# Calculated formation energy, mean nearest-neighbour distance and density of crystals of space group R3m

Listed below are 15 crystals of space group R3m together with their formation energy, mean nearest-neighbour distance and density, as calculated in UPET 0.3.1 at the PET-OMat-S level. The mean atomic mass in the table is not a calculated result. It follows directly from the chemical formula.

| crystal | mean atomic mass (u) | formation energy (eV/atom) | mean nearest-neighbour distance (Å) | density (g/cm³) |
|---|---|---|---|---|
| CsRb3Au7Sn2 | 154.3 | -0.381 | 2.982 | 7.97 |
| Cd3PbTe2Se2 | 119.7 | -0.392 | 2.970 | 7.16 |
| K4ZnAsP | 46.8 | -0.438 | 2.891 | 2.14 |
| In5Sb4As | 113.6 | -0.125 | 2.812 | 5.37 |
| Mg2Hg6Te6SeS | 133.0 | -0.347 | 2.718 | 6.50 |
| Mn2NiCuSb2 | 79.3 | -0.070 | 2.571 | 7.26 |
| AlBiAsP | 85.5 | -0.090 | 2.570 | 5.08 |
| ZnTlAsSe | 105.9 | -0.226 | 2.557 | 6.26 |
| Si3Ge4Sn3 | 73.1 | 0.105 | 2.534 | 4.60 |
| FeCoNiPt | 92.1 | 0.001 | 2.519 | 12.18 |
| AlHgSbS | 95.3 | -0.263 | 2.485 | 5.51 |
| AlGa3As2P2 | 56.0 | -0.403 | 2.415 | 4.18 |
| In2Ni3PBr | 73.8 | -0.237 | 2.353 | 7.13 |
| Al4InAs4N | 53.6 | -0.322 | 2.333 | 4.08 |
| Si7GeC8 | 22.8 | -0.177 | 1.899 | 3.55 |

- There is a tendency, rather than a strict rule, for a higher density to accompany a higher mean atomic mass.
- The trend does not hold for Mn2NiCuSb2 and In5Sb4As. Although the density of Mn2NiCuSb2 is higher (7.26 g/cm³ against 5.37 g/cm³), its mean atomic mass of 79.3 u is lower than the 113.6 u of In5Sb4As.
- Although the atoms of In5Sb4As are heavier, it is less dense than Mn2NiCuSb2. The reason is that they take up more room: the volume per atom is 35.2 Å³ for In5Sb4As against 18.1 Å³ for Mn2NiCuSb2, and density is mean atomic mass divided by volume per atom.
- Of the crystals in the table, 3 contain nickel. Their density averages 8.86 g/cm³, against 5.20 g/cm³ for the others.
- Of the crystals listed, FeCoNiPt has the highest density (12.18 g/cm³) and K4ZnAsP the lowest (2.14 g/cm³).